**Mean nearest-neighbour distance, minimum direct gap and ionisation energy for a set of films with (100) faces**

The mean nearest-neighbour distance, minimum direct gap and ionisation energy in the following table are calculated values. They were obtained with r2SCAN in the unnamed code for 10 films with (100) faces.

```
crystal         crystal structure                    film  mean nearest-neighbour distance (Å)  minimum direct gap (eV)  ionisation energy (eV)
ZrO2(100)                P4_2/nmc                  10.9 Å                                 2.03                     4.05                   6.088
SrO2(100)                       –  10 Å, O at the surface                                 1.82                     2.98                   4.254
Hf2N2O(100)                  C2/m                  17.8 Å                                 2.10                     2.49                   4.975
WO3(100)                   P4/ncc                   7.9 Å                                 1.77                     2.48                   8.928
Ca2SnO4(100)                 Pbam                   8.6 Å                                 2.12                     2.18                   5.790
SrBiClO2(100)                Cmcm                   8.5 Å                                 2.39                     2.05                   5.987
ZnP2(100)                  Pna2_1                   4.6 Å                                 2.22                     2.05                   5.208
Zn3Hg2Se5(100)               Imm2                   6.2 Å                                 2.46                     1.65                   5.776
Ag3PSe4(100)               Pmn2_1                   3.9 Å                                 2.35                     1.58                   5.529
ZnHgSe2(100)               Pna2_1                  14.3 Å                                 2.47                     1.05                   5.730
```

The largest minimum direct gap in the table belongs to ZrO2(100) and the smallest minimum direct gap to ZnHgSe2(100). In most cases, the crystals whose minimum direct gap is larger are those whose mean nearest-neighbour distance is smaller.

Not every pair fits. Take ZrO2(100) (minimum direct gap 4.05 eV, mean nearest-neighbour distance 2.03 Å) and WO3(100) (minimum direct gap 2.48 eV, mean nearest-neighbour distance 1.77 Å): ZrO2(100) has the larger minimum direct gap, yet its mean nearest-neighbour distance is larger. If you split the table into the 3 crystals that contain selenium and the rest, the mean minimum direct gap is 1.43 eV for the first group and 2.61 eV for the second.